Below are 12 crystals of space group P6_322. For each, the table gives net spin moment per atom and lattice parameter a, calculated with PBE+U in VASP.

| crystal | net moment per atom (μB) | a (Å) |
|---|---|---|
| GdPd2Rh3 | 1.144 | 4.952 |
| EuAg3Pd2 | 1.180 | 5.184 |
| LiMnF3 | 0.000 | 5.192 |
| Gd2Al7Ga3 | 0.000 | 5.474 |
| Na3Cr2AgO6 | 0.333 | 5.489 |
| GdAl4Ga | 0.000 | 5.512 |
| CrAg4SnO6 | 0.167 | 5.595 |
| EuCdO2 | 1.747 | 6.421 |
| EuHgO2 | 1.748 | 6.511 |
| BaSr2Co3O6 | 0.750 | 6.538 |
| Ba2SrCo3O6 | 0.000 | 6.605 |
| Ba2EuCd3O6 | 0.581 | 6.707 |

No clear link between lattice parameter a and net spin moment per atom appears here. A similar lattice parameter a does not mean a similar net spin moment per atom. EuAg3Pd2 and LiMnF3 show this: 5.184 Å and 5.192 Å, but 1.180 μB and 0.000 μB.

Calculations of this kind do not show whether all of these crystals can be made. Some exist only on paper.